### Table of formation energy, minimum optical phonon frequency, maximum zone-centre phonon frequency without LO shift and density of states near the Fermi level for crystals that contain arsenic

Calculations with PBEsol in VASP give the formation energy, minimum optical phonon frequency, maximum zone-centre phonon frequency without LO shift and density of states near the Fermi level of the 17 crystals that contain arsenic shown in the table.

```
crystal                formation energy (eV/atom)  min. optical phonon at Γ (cm⁻¹)  max. phonon at Γ, no LO shift (cm⁻¹)  DOS within 0.2 eV of the Fermi level (states/eV per atom)
AlSb2As2N (I-4m2)                          0.2745                             -121                                   326                                                       0.38
AlSbAsN (R3m)                              0.3500                              -91                                   678                                                       0.08
HfCoAs (half-Heusler)                     -0.2491                              -69                                   251                                                       1.09
Al2Sb2AsP3 (P3m1)                         -0.0130                              -43                                   431                                                       0.38
Ga2SbAs3 (P3m1)                           -0.0209                               13                                   269                                                       0.34
Al2SbAsP2 (P3m1)                          -0.1598                               20                                   451                                                       0.28
AlSb3As3P (Pm)                            -0.0042                               48                                   281                                                       0.20
GaBSbAs (Pmm2)                             0.1829                               63                                   561                                                       0.06
BeGeAs2 (P3m1)                            -0.0921                               65                                   528                                                       0.08
Ga3AsN2 (I-4m2)                           -0.2504                               87                                   553                                                       0.09
GaAs (NiAs type)                          -0.0142                               91                                   159                                                       0.42
In2AsP (R-3m)                             -0.0392                               98                                   209                                                       0.53
MgSiAs2 (R-3m)                            -0.1634                              116                                   256                                                       0.41
NiAs2 (Pnnm)                              -0.2971                              117                                   296                                                       0.41
AlGaAsN (Pmm2)                            -0.3825                              118                                   581                                                       0.17
Cr2AsP (Pmn2_1)                           -0.4139                              160                                   431                                                       0.92
PtAs2O6 (P-31m)                           -0.9012                              163                                   569                                                       0.36
```

Maximum zone-centre phonon frequency without LO shift and density of states near the Fermi level tend to move in opposite directions, a higher maximum zone-centre phonon frequency without LO shift mostly going with a lower density of states near the Fermi level. Cr2AsP departs from this: its maximum zone-centre phonon frequency without LO shift is higher than that of Ga2SbAs3 (431 cm⁻¹ against 269 cm⁻¹), yet its density of states near the Fermi level is higher (0.92 states/eV per atom against 0.34 states/eV per atom). The maximum zone-centre phonon frequency without LO shift of HfCoAs (251 cm⁻¹) is close to that of MgSiAs2 (256 cm⁻¹), while the density of states near the Fermi level is 1.09 states/eV per atom and 0.41 states/eV per atom respectively. Crystals that contain nitrogen, 4 in number, average a maximum zone-centre phonon frequency without LO shift of 534 cm⁻¹, the others 361 cm⁻¹. Negative values among the tabulated phonon frequencies correspond to imaginary modes, meaning that the structure in this form is not stable.